**Computed values of density of states near the Fermi level, mean nearest-neighbour distance and maximum atomic spin moment for films with (110) faces that contain palladium**

The following table gives the calculated density of states near the Fermi level, mean nearest-neighbour distance and maximum atomic spin moment of 6 films with (110) faces that contain palladium. The calculations were carried out with PBEsol in VASP.

```
crystal	crystal structure	film	DOS within 0.2 eV of the Fermi level (states/eV per atom)	mean nearest-neighbour distance (Å)	max. spin moment of an atom (μB)
CoNiPd(110)	I4mm	3.7 Å	1.4	2.351	1.98
Co3Pd2(110)	I4/mmm	7.4 Å	1.1	2.407	2.05
Co5Pd2(110)	–	9 Å, Pd at the surface	1.1	2.414	1.78
FePd(110)	P4/mmm	3.8 Å	1.0	2.502	3.03
NiPd(110)	P4/mmm	5.6 Å	1.7	2.538	0.90
Co3PdPt2(110)	–	11 Å, Pd at the surface	1.3	2.540	2.01
```

Of all entries, the maximum atomic spin moment of FePd(110) is the largest, with 3.03 μB. The maximum atomic spin moment of NiPd(110) is the smallest, with 0.90 μB. The density of states near the Fermi level and the maximum atomic spin moment are broadly related in the opposite sense, a higher density of states near the Fermi level usually going with a smaller maximum atomic spin moment. Comparison of Co3PdPt2(110) with Co5Pd2(110) shows a departure from this pattern. The density of states near the Fermi level of Co3PdPt2(110) is higher (1.3 states/eV per atom compared with 1.1 states/eV per atom), whereas its maximum atomic spin moment is larger (2.01 μB compared with 1.78 μB).